## Point defects in crystals that contain silicon: outward shift of the neighbours and maximum shift of a host atom

Each of the 13 point defects in crystals that contain silicon below appears with its outward shift of the neighbours and maximum shift of a host atom, computed with Tersoff in LAMMPS 22 Jul 2025.

| crystal | crystal structure | defect | mean outward shift of neighbours (Å) | max. shift of a host atom (Å) |
|---|---|---|---|---|
| Si7Ge | Cm | Si vacancy (site 3 of 7), cell of 31 atoms | -0.619 | 2.5 |
| SiO2 | I-4 | O vacancy (site 1 of 2), cell of 35 atoms | -0.299 | 0.5 |
| Si4C | C2/m | C-on-Si antisite (site 2 of 4), cell of 30 atoms | -0.328 | 0.4 |
| Si5Ge | I-4m2 | Si vacancy (site 1 of 3), cell of 29 atoms | 0.246 | 0.2 |
| Si2Ge | Cm | Si vacancy (site 2 of 8), cell of 35 atoms | 0.186 | 0.2 |
| Si7Ge5 | P3m1 | Si vacancy (site 4 of 7), cell of 47 atoms | 0.200 | 0.2 |
| SiGe7 | Cm | Si vacancy, cell of 31 atoms | 0.121 | 0.1 |
| Si3Ge7 | R3m | Ge vacancy (site 2 of 7), cell of 29 atoms | 0.101 | 0.1 |
| SiC | P6_3mc | C vacancy (site 2 of 2), cell of 71 atoms | 0.074 | 0.1 |
| Si6Ge | R3m | Si-on-Ge antisite (site 2 of 2), cell of 42 atoms | -0.035 | 0.0 |
| Si3Ge5 | P3m1 | Si-on-Ge antisite (site 1 of 5), cell of 32 atoms | -0.030 | 0.0 |
| SiGe | Pmma | Si-on-Ge antisite, cell of 32 atoms | -0.034 | 0.0 |
| Si4Ge | Imma | Si-on-Ge antisite, cell of 30 atoms | -0.034 | 0.0 |

Between maximum shift of a host atom and outward shift of the neighbours, the table shows no evident trend. The outward shift of the neighbours ranges from -0.619 Å for the Si vacancy in Si7Ge to 0.246 Å for the Si vacancy in Si5Ge.